Here you'll find 16 crystals of space group Pmm2 that contain sulfur. For each, the formation energy, bulk modulus and mean nearest-neighbour distance were calculated with PET-OMat-S in UPET 0.3.1.

| crystal | formation energy (eV/atom) | bulk modulus (GPa) | mean nearest-neighbour distance (Å) |
|---|---|---|---|
| Cd2Hg2Te2SeS | -0.330 | 39 | 2.7040 |
| CdHgSeS | -0.389 | 47 | 2.6164 |
| Zn3HgTe3S | -0.420 | 44 | 2.5506 |
| Mg2Hg2Te3S | -0.558 | 36 | 2.6793 |
| Cd4TeSe2S | -0.577 | 43 | 2.6559 |
| Cd4TeS3 | -0.579 | 47 | 2.6121 |
| Zn3HgSe2S2 | -0.595 | 57 | 2.4300 |
| MgCuSeS | -0.649 | 60 | 2.3602 |
| AlGaTeS2 | -0.728 | 25 | 2.3654 |
| Mg2Cd2Te3S | -0.741 | 37 | 2.6745 |
| Mg3HgTe3S | -0.745 | 36 | 2.6601 |
| ScCuTeS | -0.941 | 35 | 2.4703 |
| MgCdSeS | -0.978 | 49 | 2.5373 |
| Mg3HgSe2S2 | -1.029 | 48 | 2.5259 |
| ZrHfSiGeS2 | -1.143 | 125 | 2.6367 |
| Rb2Li2SeS | -1.192 | 22 | 2.8369 |

The formation energy doesn't follow the mean nearest-neighbour distance in any obvious pattern across this table. The mean nearest-neighbour distance hardly tells Zn3HgTe3S and MgCdSeS apart (2.5506 Å against 2.5373 Å). The formation energy does, with -0.420 eV/atom against -0.978 eV/atom.